# Films that contain aluminium: band gap, electron affinity and surface energy

The table lists the band gap, electron affinity and surface energy of 12 films that contain aluminium, all calculated with PBEsol in Quantum ESPRESSO.

| crystal | crystal structure | film | band gap (eV) | electron affinity (eV) | surface energy (J/m²) |
|---|---|---|---|---|---|
| Al2GaP2N(100) | Imm2 | 3.6 Å | 1.2 | 4.15 | 0.819 |
| Al4InAs3P2(11-20) | R3m | 8.0 Å | 1.1 | 4.28 | 0.744 |
| AlInAs2(100) | Pmn2_1 | 4.2 Å | 1.6 | 3.78 | 0.550 |
| AlGa2Sb2P(11-20) | P3m1 | 8.4 Å | 0.7 | 4.14 | 0.538 |
| Sc2AlN3(10-10) | P-3m1 | 10.7 Å | 0.9 | 3.02 | 3.218 |
| TaAlO4(010) | Pbcn | 11.3 Å | 3.4 | 3.76 | 1.359 |
| Al2GaInO6(10-10) | P-3m1 | 8.2 Å | 1.7 | 4.39 | 1.125 |
| AlPS4(100) | I-4 | 5.5 Å | 2.8 | 3.36 | 0.037 |
| AlGaO3(001) | C2/m | 22.2 Å | 2.0 | 4.74 | 1.335 |
| Al3Ga2As2P3(010) | Cm | 3.9 Å | 1.9 | 3.81 | 0.706 |
| MgAlInO4(11-20) | R3m | 4.9 Å | 1.8 | 3.90 | 1.342 |
| Al2In2BAs5(010) | Cm | 7.9 Å | 0.8 | 4.33 | 0.591 |

In this table, the electron affinity and the band gap show no clear relation.